# Results for crystals of space group Amm2: effective electron mass, minimum direct gap and effective hole mass

For 17 crystals of space group Amm2, the effective electron mass, minimum direct gap and effective hole mass were calculated with PBEsol using CP2K. The results are tabulated below. The crystal structures had been relaxed with r2SCAN before these calculations. Unlike the other columns, the mean atomic mass came from the formula rather than from the calculations.

```
crystal	electron mass (mₑ)	minimum direct gap (eV)	mean atomic mass (u)	hole mass (mₑ)
KYZr2O6	1.114	4.04	40.64	1.6
KHf2AsO6	1.113	3.65	56.70	1.8
KYHf2O6	0.970	4.45	58.10	1.5
BaHf2PbO6	0.869	3.88	79.75	1.5
TaPb2BiO6	0.517	1.86	90.03	0.6
KLaHf2O6	0.510	3.74	63.10	1.3
Sc5GaN6	0.476	1.45	31.55	0.4
ZrSiGe2O6	0.467	3.00	36.06	0.8
PbZrO3	0.333	2.77	69.28	0.6
Al5GaN6	0.323	2.84	24.06	0.5
ZrSiSn2O6	0.311	1.89	45.27	0.4
Y5GaN6	0.285	0.66	49.86	0.3
ZrSiPb2O6	0.275	2.12	62.97	0.4
BaSn2PbO6	0.221	1.58	67.79	1.3
KScSn2O6	0.221	1.89	41.75	1.6
KYSn2O6	0.208	2.01	46.14	1.4
AlGa3As3P	0.064	0.80	61.49	0.1
```

Across the table, the minimum direct gap ranged from 0.66 eV for Y5GaN6 to 4.45 eV for KYHf2O6. Crystals with a larger minimum direct gap mostly had a larger effective electron mass as well.

An exception appeared between ZrSiPb2O6 and Sc5GaN6. The minimum direct gap was 2.12 eV for ZrSiPb2O6 and 1.45 eV for Sc5GaN6, but the effective electron mass was 0.275 mₑ and 0.476 mₑ, so the effective electron mass of ZrSiPb2O6 was smaller. Replacing one element by the next in its group did not shift the minimum direct gap the same way each time, as ZrSiGe2O6 3.00 eV, ZrSiSn2O6 1.89 eV, ZrSiPb2O6 2.12 eV showed. The 4 crystals that contain hafnium had a mean minimum direct gap of 3.93 eV. The others had a mean of 2.07 eV.